# Calculated maximum atomic spin moment and lattice parameter a of crystals of space group P6_3/mcm that contain lead

For 8 crystals of space group P6_3/mcm that contain lead, the maximum atomic spin moment and lattice parameter a were calculated with PBE in VASP. The results are given in the following table.

```
crystal,max. spin moment of an atom (μB),a (Å)
La5FePb3,0.43,9.80
Zr2V3Pb4,2.11,8.61
La5NiPb3,0.00,9.66
La5MnPb3,3.42,9.80
La5CoPb3,0.00,9.66
Zr5NiPb3,0.00,8.78
Lu5NiPb3,0.00,9.00
Zr3V2HgPb3,0.77,8.71
```

A mean lattice parameter a of 9.73 Å is obtained for the 4 crystals that contain lanthanum, against 8.78 Å for all others. Comparing lattice parameter a with maximum atomic spin moment across the table does not reveal a consistent trend.